Calculations with PBEsol, performed in VASP 6.6.1, yield the density and mean nearest-neighbour distance of the 16 crystals of space group P321 listed below. The mean atomic mass given in the table is not a result of the calculations but follows directly from the chemical formula.

```
crystal      density (g/cm³)  mean nearest-neighbour distance (Å)  mean atomic mass (u)
TaVN2                   10.5                               2.0010                  65.0
Ta5NbV2S12               7.3                               2.4067                  74.2
LiIn2H6                  3.9                               1.9115                  27.0
Si2GeSnO8                2.9                               1.6823                  31.3
ZrHfO2                  10.1                               2.1586                  75.4
CaH12I2O6                2.7                               1.2026                  19.1
CaH12Cl2O6               1.8                               1.1686                  10.4
Zr3Hf3O2                10.2                               2.2322                 105.1
CaH12Br2O6               2.4                               1.1830                  14.7
TaNb5Co2S12              6.0                               2.3307                  57.4
LiAg2Cl6                 3.8                               2.4176                  48.4
Si3SnC2                  4.3                               1.9104                  37.8
LiAg2O6                  5.7                               1.9274                  35.4
Ta5NbMn2S12              7.8                               2.3251                  74.6
HfTiO4                   3.1                               1.8568                  48.4
NbMoN2                   8.2                               2.0420                  54.2
```

The mean atomic mass and the mean nearest-neighbour distance tend to rise together across the table. A counterexample is provided by ZrHfO2 and LiAg2Cl6. The mean atomic mass is 75.4 u for ZrHfO2 and 48.4 u for LiAg2Cl6, so that of ZrHfO2 is higher. The mean nearest-neighbour distance is 2.1586 Å for ZrHfO2 and 2.4176 Å for LiAg2Cl6, so that of ZrHfO2 is smaller. A further exception is Zr3Hf3O2, whose mean atomic mass of 105.1 u is higher than the 74.2 u of Ta5NbV2S12, while its mean nearest-neighbour distance of 2.2322 Å is smaller than that of Ta5NbV2S12 (2.4067 Å). Along CaH12Cl2O6 1.1686 Å, CaH12Br2O6 1.1830 Å, CaH12I2O6 1.2026 Å, where only one element changes by descending one group of the periodic table, the mean nearest-neighbour distance increases at every step.